### Computed shear modulus, formation energy and mean nearest-neighbour distance for crystals of space group Amm2 that contain oxygen

Below are 6 crystals of space group Amm2 that contain oxygen with their shear modulus, formation energy and mean nearest-neighbour distance, calculated with SevenNet-0 using SevenNet 0.13.0.

```
crystal,shear modulus (GPa),formation energy (eV/atom),mean nearest-neighbour distance (Å)
BaHf2PbO6,75.27,-3.014,2.197
BaSrTa2O6,52.62,-2.712,2.192
SrHf2PbO6,74.94,-3.017,2.168
CaHf2PbO6,63.01,-2.990,2.128
Na2CuAgO4,12.28,-0.841,2.010
Mg2SeSO8,38.54,-1.711,1.651
```

By shear modulus, BaHf2PbO6 comes out on top with 75.27 GPa and Na2CuAgO4 at the bottom with 12.28 GPa. Where the shear modulus is higher, the formation energy is usually lower. BaHf2PbO6 and SrHf2PbO6 are an exception. BaHf2PbO6 has a higher shear modulus than SrHf2PbO6 (75.27 GPa and 74.94 GPa), but a higher formation energy (-3.014 eV/atom and -3.017 eV/atom). Swapping one element for the next one down its group raises the shear modulus each time: CaHf2PbO6 63.01 GPa, SrHf2PbO6 74.94 GPa, BaHf2PbO6 75.27 GPa.